For 6 sheets that contain scandium, the table gives the mean nearest-neighbour distance and band gap. These values come from calculations with optB88-vdW, carried out in CP2K 2026.2.

| crystal | form | mean nearest-neighbour distance (Å) | band gap (eV) |
|---|---|---|---|
| ScTaS6 | single layer | 2.3008 | 0.000 |
| ScCuAsCl | 3 layers | 2.4861 | 0.000 |
| Sc2As2Te5S | single layer | 2.6792 | 0.395 |
| Sc2SbAsTe5S | single layer | 2.7347 | 0.353 |
| Sc2Te2Se | single layer | 2.7961 | 0.776 |
| Sc2Sb2Te5S | single layer | 2.8012 | 0.910 |

If we compare the band gap with the mean nearest-neighbour distance, we find that the two rise together for the most part. The tendency does not always hold. For Sc2As2Te5S the band gap is 0.395 eV, for Sc2SbAsTe5S it is 0.353 eV. The mean nearest-neighbour distance of Sc2As2Te5S is 2.6792 Å, which is smaller than the 2.7347 Å of Sc2SbAsTe5S. No crystal in the table exceeds Sc2Sb2Te5S in mean nearest-neighbour distance, which reaches 2.8012 Å there, and none falls below ScTaS6, at 2.3008 Å.